### Survey of crystals that contain tantalum: elastic constant C13 and elastic constant C12

This table gives calculated elastic constant C13 and elastic constant C12 for 11 crystals that contain tantalum. The method is PET-OMat-S, and the program is UPET.

```
crystal,structure,C13 (GPa),C12 (GPa)
TaWS8,P422,17,38.61
Ta3GeSn2,P3m1,37,91.02
TiTaSi,P3_212,104,96.79
TiTaNb2,P4mm,128,121.26
ZrHf4Ta5Si6,P3,78,124.23
Ta2CrC2,R-3m,142,131.44
Ta3Nb4Ru7,P4mm,183,146.75
Ta3Co7W3,R3m,144,154.45
TiTaCo6,P-6m2,124,164.82
TaNi,P4/nmm,139,218.68
TaCoPtRu,P4mm,174,236.68
```

- Of all entries, Ta3Nb4Ru7 shows the highest elastic constant C13 and TaWS8 the lowest elastic constant C13.
- Crystals with a higher elastic constant C12 mostly have a higher elastic constant C13 as well.
- TiTaCo6 and Ta2CrC2 go against the tendency. With 164.82 GPa against 131.44 GPa, the elastic constant C12 of TiTaCo6 is higher, while its elastic constant C13, 124 GPa, is lower than that of Ta2CrC2, 142 GPa.
- TaNi and Ta3Nb4Ru7 also break the trend. The elastic constant C12 of TaNi is higher (218.68 GPa vs. 146.75 GPa), but its elastic constant C13 is lower (139 GPa vs. 183 GPa).